### Films with (110) faces: ionisation energy, minimum direct gap and electron affinity

Each of the 11 films with (110) faces in the table was calculated with r2SCAN in GPAW, and the table gives the resulting ionisation energy, minimum direct gap and electron affinity. Structural relaxation was carried out in advance with PBEsol, and the values were calculated for those structures.

| crystal | crystal structure | film | ionisation energy (eV) | minimum direct gap (eV) | electron affinity (eV) |
|---|---|---|---|---|---|
| GeSn(110) | zinc blende | 8.6 Å, H-capped | 4.63 | 1.126 | 3.63 |
| CsCl(110) | CsCl type | 11.5 Å | 5.71 | 5.256 | 0.45 |
| GaAs(110) | zinc blende | 18.1 Å | 5.17 | 1.261 | 4.01 |
| InN(110) | zinc blende | 7.1 Å | 5.46 | 0.815 | 4.65 |
| Ga5Sb2P3(110) | – | 10 Å, Sb at the surface | 4.25 | 0.775 | 4.10 |
| ZnTe(110) | zinc blende | 17.2 Å | 5.36 | 2.187 | 3.18 |
| In2Tl3I5(110) | – | 15 Å, In at the surface | 5.19 | 1.645 | 3.99 |
| Cs2Ga2Br3Cl3(110) | Fmm2 | 15.0 Å | 5.68 | 1.386 | 4.47 |
| Si3Ge(110) | Pmn2_1 | 10.4 Å, H-capped | 5.09 | 1.835 | 3.50 |
| RbBr(110) | rock salt | 4.8 Å | 5.98 | 4.855 | 1.13 |
| GaP(110) | zinc blende | 11.5 Å | 5.60 | 2.055 | 4.19 |

In most pairs of crystals, the one with the larger minimum direct gap has the smaller electron affinity. A departure from this pattern is seen for GaP(110) and GeSn(110). Their minimum direct gaps are 2.055 eV and 1.126 eV, so GaP(110) has the larger minimum direct gap, but the electron affinities are 4.19 eV and 3.63 eV, so the electron affinity of GaP(110) is larger.

The comparison of Cs2Ga2Br3Cl3(110) with Ga5Sb2P3(110) also runs against the tendency. The minimum direct gap of Cs2Ga2Br3Cl3(110) is larger (1.386 eV versus 0.775 eV), but its electron affinity is larger (4.47 eV versus 4.10 eV). The 4 crystals that contain gallium have a mean electron affinity of 4.19 eV, compared with 2.93 eV for the others. The electron affinity ranges from 0.45 eV for CsCl(110) to 4.65 eV for InN(110).